Listed below are the Young's modulus and Poisson's ratio of 7 crystals that contain gallium, as calculated using PBEsol+D3 and the GPAW 26.7.0 code.

| crystal | structure | Young's modulus (GPa) | Poisson's ratio |
|---|---|---|---|
| GaInP2 | P-4m2 | 101 | 0.29 |
| Ga3InP4 | P-43m | 112 | 0.28 |
| GaB3N4 | P-43m | 555 | 0.21 |
| Ga2AsP | P-4m2 | 116 | 0.26 |
| GaIn3P4 | P-43m | 91 | 0.30 |
| GaAs | zinc blende | 106 | 0.26 |
| GaP | zinc blende | 127 | 0.27 |

Crystals with a higher Poisson's ratio tend to have a lower Young's modulus. Not all crystals follow this pattern. The Poisson's ratio is higher for GaP (0.27) than for GaAs (0.26), whereas the Young's modulus of GaP (127 GPa) is higher than that of GaAs (106 GPa). Among the crystals considered, GaB3N4 has the highest Young's modulus (555 GPa) and GaIn3P4 the lowest (91 GPa).